## Computed mean nearest-neighbour distance and surface energy for films with (100) faces

All mean nearest-neighbour distance and surface energy values for the 21 films with (100) faces below were calculated in MACE 0.3.16 at the MACE-MPA-0 level.

```
crystal          crystal structure    film  mean nearest-neighbour distance (Å)  surface energy (J/m²)
CaLi2(100)                  I4/mmm  13.3 Å                                3.135                    0.4
LaAgSb2(100)                P4/nmm   6.6 Å                                2.974                    0.9
LaScSi(100)                 I4/mmm   4.3 Å                                2.788                    0.9
TiW(100)                      Cmmm   4.7 Å                                2.686                    2.6
BaPtSi3(100)                  I4mm   6.6 Å                                2.636                    0.8
ZrTiSi2Ge2(100)                 C2   4.4 Å                                2.586                    1.2
LiZrSiAs(100)               P4/nmm   5.4 Å                                2.574                    1.5
CaPd2As2(100)               I4/mmm   4.3 Å                                2.563                    0.7
ZrPtSi2(100)                Pmn2_1   6.1 Å                                2.534                    1.2
CeNi2Ge2(100)               I4/mmm   8.2 Å                                2.470                    1.3
Al2GaAs3(100)                I-4m2  10.1 Å                                2.455                    0.6
AlGa2As3(100)                 Imm2   4.1 Å                                2.441                    0.6
YClO(100)                   P4/nmm   9.8 Å                                2.414                    0.7
ScInO3(100)                   C2/m   5.7 Å                                2.080                    0.8
HfTiO4(100)                   P2_1  14.6 Å                                1.962                    1.1
GeO2(100)                   rutile   8.8 Å                                1.873                    0.9
ZnSiO3(100)                   C2/m  11.8 Å                                1.822                    1.5
LaTaSi2O8(100)               I-4m2   6.9 Å                                1.743                    0.5
SiO2(100)                   Pna2_1  10.3 Å                                1.586                    1.8
BSbO4(100)                     I-4  12.0 Å                                1.531                    1.0
AlNO4(100)                    P2_1   3.9 Å                                1.446                    0.4
```

The mean nearest-neighbour distance and the surface energy show no clear relation to each other in this table. Although the mean nearest-neighbour distance of TiW(100) (2.686 Å) is almost equal to that of BaPtSi3(100) (2.636 Å), their surface energies differ markedly, at 2.6 J/m² and 0.8 J/m². The mean nearest-neighbour distance ranges from 1.446 Å for AlNO4(100) up to 3.135 Å for CaLi2(100).